### Mean nearest-neighbour distance, density of states near the Fermi level and work function for films with (100) faces

Calculated values of mean nearest-neighbour distance, density of states near the Fermi level and work function follow for 17 films with (100) faces. Method: PBEsol. Program: Quantum ESPRESSO 7.5.

| crystal | crystal structure | film | mean nearest-neighbour distance (Å) | DOS within 0.2 eV of the Fermi level (states/eV per atom) | work function (eV) |
|---|---|---|---|---|---|
| In2Ni3Au(100) | I4mm | 3.9 Å | 2.448 | 1.0 | 4.6 |
| HfTiN(100) | Pmn2_1 | 6.2 Å | 2.023 | 1.0 | 3.3 |
| HfCoNiSi2(100) | I-4m2 | 7.4 Å | 2.297 | 0.7 | 4.5 |
| ZrHfN2(100) | Pmmn | 4.7 Å | 2.096 | 0.6 | 3.7 |
| CuAu2Pt3(100) | C2/m | 17.0 Å | 2.668 | 0.6 | 5.4 |
| TiNiSi2(100) | Pmn2_1 | 3.8 Å | 2.356 | 0.6 | 4.6 |
| InHg2(100) | I4/mmm | 3.7 Å | 3.131 | 0.6 | 4.0 |
| NiSi(100) | – | 8 Å, Si at the surface | 2.262 | 0.6 | 4.9 |
| RuO2(100) | rutile | 8.9 Å | 1.912 | 0.6 | 5.6 |
| Zr2Ti2NbN5(100) | C2/m | 8.9 Å | 2.046 | 0.5 | 3.7 |
| Al4CuRu(100) | I422 | 11.9 Å | 2.489 | 0.5 | 4.2 |
| HfNbO4(100) | I-4m2 | 6.0 Å | 1.945 | 0.5 | 3.0 |
| SrPd2Ge2(100) | I4/mmm | 6.6 Å | 2.607 | 0.5 | 3.7 |
| LaRh2B2C(100) | I4/mmm | 3.9 Å | 1.855 | 0.4 | 3.8 |
| CdAg3(100) | Pnnm | 10.0 Å | 2.854 | 0.4 | 4.5 |
| NiRuSi4(100) | C2/m | 12.4 Å | 2.321 | 0.3 | 5.0 |
| ZrNiSi2(100) | Pmn2_1 | 7.7 Å | 2.408 | 0.3 | 4.1 |

There is no clear relation between the work function and the mean nearest-neighbour distance in this table. Among the crystals, the 3 that contain nitrogen average 3.6 eV in work function. The others average 4.4 eV. RuO2(100) has the largest work function in the table, at 5.6 eV, and HfNbO4(100) the smallest, at 3.0 eV.